Volume per atom and Fermi velocity for a set of crystals of two elements

The following table gathers calculated volume per atom and Fermi velocity for 10 crystals of two elements. The calculations were performed in CP2K at the LDA level.

```
crystal  structure  volume per atom (Å³)  mean Fermi velocity (×10⁵ m/s)
ScTe     NiAs type                  24.0                            3.17
VAl        WC type                  13.7                            3.65
Al2Co        P-3m1                  12.8                            4.74
NiI      rock salt                  18.9                            6.16
HgS      rock salt                  19.9                            6.24
SiC           Pmma                  10.4                            7.46
InSe     rock salt                  23.9                            9.18
Cu3Sn       I4/mmm                  13.5                           10.06
InAg         P-3m1                  19.9                           10.25
GaSb         I-4m2                  22.5                           12.31
```

The volume per atom ranges from 10.4 Å³ for SiC to 24.0 Å³ for ScTe. As far as these crystals are concerned, the Fermi velocity and the volume per atom seem to vary independently. Consider Cu3Sn and InAg. Their Fermi velocities are nearly equal, 10.06 ×10⁵ m/s against 10.25 ×10⁵ m/s, whereas their volumes per atom, 13.5 Å³ against 19.9 Å³, are not.